I used the chgnet package with CHGNet 0.3.0 to calculate the density and lattice parameter a of 9 crystals of space group Pmm2 that contain arsenic. The table collects the results. The mean atomic mass is listed for reference and follows from the formula alone.

```
crystal	density (g/cm³)	a (Å)	mean atomic mass (u)
Ga4BiAs3	5.7	4.117	89.1
Ga2SbAs	5.2	4.231	84.0
AlGaIn2As4	4.9	4.222	78.3
Ga4SbAs3	5.1	4.145	78.2
Ga3AlAs4	4.7	4.064	67.0
Ga4As3P	4.9	3.998	66.8
AlInAsP	4.2	4.064	61.9
Al3InAs2P2	3.6	4.021	50.9
Al4As3P	3.3	3.984	45.5
```

In most pairs of crystals, the one with the larger lattice parameter a also has the higher mean atomic mass. I note AlGaIn2As4 and Ga4BiAs3 as one departure from the rule. The lattice parameter a of AlGaIn2As4 (4.222 Å) is larger than that of Ga4BiAs3 (4.117 Å), and still its mean atomic mass, 78.3 u, is lower than 89.1 u. The lattice parameter a of Ga2SbAs, 4.231 Å, is the largest in the table, and that of Al4As3P, 3.984 Å, is the smallest.